Calculated defect formation energy and maximum gap near the Fermi level of point defects in crystals that contain sulfur

For 10 point defects in crystals that contain sulfur we calculated the defect formation energy and maximum gap near the Fermi level with PBE+D3(BJ), using GPAW, and collected the results in the table below.

```
crystal    crystal structure                                                                       defect  defect formation energy (eV)  max. gap near the Fermi level (eV)
Ga4Se3S                 P3m1                                   Se vacancy (site 3 of 3), cell of 31 atoms                         2.803                               0.357
HfSnSe2S2               P3m1                                             S interstitial, cell of 25 atoms                         0.990                               0.539
SnS2               CdI2 type                                             S interstitial, cell of 28 atoms                         2.372                               0.534
ZrSn2S6                 C2/m                          S vacancy (next to 2 Sn and 1 Zr), cell of 26 atoms                         1.961                               0.304
W3MoSe2S6                 Cm                             S-on-Se antisite (next to 3 W), cell of 36 atoms                        -0.607                               0.808
WMo2S6                    Cm                                    S vacancy (site 4 of 6), cell of 26 atoms                         3.165                               0.383
W3MoSe4S4                 Cm                                   Se vacancy (site 4 of 4), cell of 23 atoms                         2.976                               0.370
Mo4TeSeS6                 Cm                             Se-on-S antisite (site 4 of 6), cell of 24 atoms                         0.435                               0.543
W3MoS8                  Imm2                                    S vacancy (site 2 of 4), cell of 23 atoms                         3.494                               0.430
HfS2               CdI2 type  Cu interstitial, +1.5% biaxial strain in the (0001) plane, cell of 28 atoms                         0.489                               0.873
```

The largest maximum gap near the Fermi level here is that of the Cu interstitial in HfS2, 0.873 eV, and the smallest is that of the S vacancy in ZrSn2S6, 0.304 eV. Across the table, a higher defect formation energy tends to go with a smaller maximum gap near the Fermi level. Compare the S vacancy in W3MoS8 with the S vacancy in ZrSn2S6. Although the S vacancy in W3MoS8 has the higher defect formation energy (3.494 eV, against 1.961 eV), its maximum gap near the Fermi level of 0.430 eV is larger than the 0.304 eV of the S vacancy in ZrSn2S6. The defects are neutral. Their energies are given for atoms exchanged with the pure elements.